Calculated estimated Vickers hardness, volume per atom, longitudinal speed of sound and Debye temperature of crystals that contain nitrogen

Listed below are estimated Vickers hardness, volume per atom, longitudinal speed of sound and Debye temperature of 11 crystals that contain nitrogen. Every value was calculated with r2SCAN using the unnamed code.

| crystal | structure | estimated Vickers hardness (GPa) | volume per atom (Å³) | longitudinal speed of sound (km/s) | elastic Debye temperature (K) |
|---|---|---|---|---|---|
| AlN | wurtzite | 20.05 | 10.40 | 10.9 | 963.44 |
| Al4GaInN6 | Cm | 16.53 | 11.34 | 8.6 | 719.22 |
| Al2PN | P-4m2 | 11.11 | 14.80 | 9.1 | 694.15 |
| Ge3N4 | P6_3/m | 13.30 | 12.33 | 7.7 | 589.01 |
| Ga6PN5 | P31m | 14.77 | 12.61 | 7.2 | 588.71 |
| AlGa2In3N6 | P3m1 | 11.28 | 13.28 | 6.5 | 487.50 |
| GaInAsN | I2_12_12_1 | 6.96 | 18.71 | 5.1 | 344.91 |
| AlIn3P3N | P3m1 | 5.73 | 21.72 | 5.4 | 343.32 |
| Sn3N4 | P6_3/m | 5.79 | 16.65 | 5.5 | 335.52 |
| AlIn3As3N | P3m1 | 4.68 | 23.58 | 4.6 | 278.95 |
| AlIn3Sb3N | P3m1 | 2.19 | 28.48 | 3.6 | 178.83 |

- Looking at the longitudinal speed of sound alone, the range runs from 3.6 km/s for AlIn3Sb3N to 10.9 km/s for AlN.
- The longitudinal speed of sound and the Debye temperature tend to rise together: a crystal whose longitudinal speed of sound is higher usually has a higher Debye temperature.
- Sn3N4 runs against this: its longitudinal speed of sound is higher than that of GaInAsN (5.5 km/s against 5.1 km/s), yet its Debye temperature, 335.52 K, is lower than the 344.91 K of GaInAsN.